Crystals that contain nickel: density and volume per atom

The table gives calculated density and volume per atom for 7 crystals that contain nickel. The calculations were done in UPET 0.3.1 at the PET-OMat-S level. We did not need any calculation for the mean atomic mass, because it comes straight from the formula.

```
crystal,density (g/cm³),volume per atom (Å³),mean atomic mass (u)
La2NiSiS6 (P4/mmm),4.8,19.293,55.70
CoNi3Si8 (C2/m),4.9,13.104,38.31
BaNiSeO (Cmcm),5.6,21.415,72.75
Co7NiSi8 (R3),6.6,10.909,43.49
Fe2CoNiB4 (Pmm2),7.2,7.902,34.07
Mn3Co3Ni2N2 (P4mm),7.5,10.749,48.70
NiRuGe2 (Pmc2_1),8.8,14.338,76.26
```

The largest volume per atom we found belongs to BaNiSeO, at 21.415 Å³. The smallest belongs to Fe2CoNiB4, at 7.902 Å³. Crystals with a larger volume per atom mostly also have a higher mean atomic mass. This does not hold for CoNi3Si8 and Mn3Co3Ni2N2, though: the volume per atom of CoNi3Si8 is larger (13.104 Å³ compared with 10.749 Å³), yet its mean atomic mass is lower than that of Mn3Co3Ni2N2 (38.31 u compared with 48.70 u). The 4 crystals that contain cobalt have a mean volume per atom of 10.666 Å³, compared with 18.349 Å³ for the others.